This memo covers 8 crystals of the CsCl type. For each one the table gives the transverse speed of sound, shear modulus, mean nearest-neighbour distance and elastic constant C11, calculated with PET-OMat-S in UPET.

\begin{tabular}{lrrrr}
\hline
crystal & transverse speed of sound (km/s) & shear modulus (GPa) & mean nearest-neighbour distance (Å) & C11 (GPa) \\
\hline
FeCo & 3.08 & 78.63 & 2.461 & 232 \\
AlNi & 3.52 & 73.48 & 2.499 & 204 \\
MoSi & 2.87 & 60.27 & 2.637 & 246 \\
NiB & 2.50 & 45.43 & 2.176 & 316 \\
ErZn & 1.94 & 32.77 & 3.062 & 91 \\
ScCd & 2.35 & 32.51 & 3.070 & 85 \\
ZrCu & 1.79 & 23.69 & 2.827 & 126 \\
LaCd & 1.21 & 9.96 & 3.410 & 43 \\
\hline
\end{tabular}

No crystal in the table exceeds LaCd in mean nearest-neighbour distance (3.410 Å), and none falls below NiB (2.176 Å). The data show an inverse link between elastic constant C11 and mean nearest-neighbour distance, although some crystals may not follow it. One exception is MoSi: its elastic constant C11 is higher than that of FeCo (246 GPa against 232 GPa), yet its mean nearest-neighbour distance is larger (2.637 Å against 2.461 Å).